Results for crystals of space group Cmcm: band gap and effective electron mass

This table collects calculated values of band gap and effective electron mass for 6 crystals of space group Cmcm. The calculations used PBE as implemented in SIESTA 5.4.2. The calculations start from structures relaxed with another method, r2SCAN. The column of mean atomic masses is taken from the formulas rather than computed.

| crystal | band gap (eV) | mean atomic mass (u) | electron mass (mₑ) |
|---|---|---|---|
| InBr | 1.08 | 97.36 | 0.23 |
| AgBr | 0.40 | 93.89 | 0.18 |
| BaSrHf2O6 | 3.79 | 67.79 | 0.52 |
| NaBr | 3.90 | 51.45 | 0.33 |
| BaSrZr2O6 | 3.34 | 50.34 | 0.58 |
| Sc3AlInN5 | 0.47 | 34.67 | 0.28 |

As a rule, a larger effective electron mass goes with a larger band gap, though the rule need not hold for every pair. The tendency does not hold for BaSrZr2O6 and NaBr. Although the effective electron mass is larger for BaSrZr2O6, at 0.58 mₑ compared with 0.33 mₑ, its band gap of 3.34 eV is smaller than the 3.90 eV of NaBr. The 3 crystals that contain bromine have a mean effective electron mass of 0.25 mₑ. The others average 0.46 mₑ.